For 10 crystals of space group P6_3/mmc that contain phosphorus, the elastic constant C13 and elastic constant C44 were computed at the PET-OMat-S level with UPET. The results are collected in the table.

```
crystal  C13 (GPa)  C44 (GPa)
Li3P           1.5         25
Ba3NaP         3.2          1
Na3P           6.6         11
Li2AgP         8.6         22
Li2AuP        20.1         21
MgCuP         36.7         14
Sc2BiP        52.9         51
MgVP2         80.7         58
Ti2SnP        85.3         87
Nb2BP        126.0        185
```

The highest elastic constant C13 in the table is found for Nb2BP (126.0 GPa), the lowest for Li3P (1.5 GPa). Where the elastic constant C44 is higher, the elastic constant C13 is, as a rule, higher too. Against this trend, the elastic constant C13 of Li3P (1.5 GPa) is lower than that of MgCuP (36.7 GPa), even though the elastic constant C44 of Li3P (25 GPa) is higher than that of MgCuP (14 GPa). When the 3 crystals that contain lithium are taken separately, their mean elastic constant C13 is 10.1 GPa, against 55.9 GPa for all others.